# Crystals that contain strontium: minimum direct gaps

For 10 crystals that contain strontium, the minimum direct gaps given below were calculated with PBE0@PBE using GPAW. All structures are those obtained by prior relaxation with PBEsol. Unlike the other quantities, the mean atomic mass is taken from the formula rather than calculated.

```
crystal                    minimum direct gap (eV)  mean atomic mass (u)
SrLi2SiO4 (P3_121)                           7.513                  24.2
Sr2ZrGeO6 (Amm2)                             5.178                  43.5
SrSb2O6 (P-31m)                              5.672                  47.5
SrSnO3 (cubic perovskite)                    4.675                  50.9
Sr2ZrHfO6 (Pmm2)                             6.450                  54.1
BaSr2Sn3O9 (P4/mmm)                          4.338                  54.2
SrCaHf2O6 (P4/mmm)                           6.360                  58.1
SrHfO3 (Cmcm)                                6.545                  62.8
SrSn2PbO6 (I-42m)                            4.293                  62.8
SrHf2PbO6 (Fm-3m)                            5.421                  74.8
```

SrLi2SiO4 has the largest minimum direct gap in the table, at 7.513 eV, and SrSn2PbO6 the smallest, at 4.293 eV. No consistent connection between mean atomic mass and minimum direct gap appears in the table. The mean atomic mass of Sr2ZrHfO6 (54.1 u) is close to that of BaSr2Sn3O9 (54.2 u), while the minimum direct gap is 6.450 eV and 4.338 eV respectively.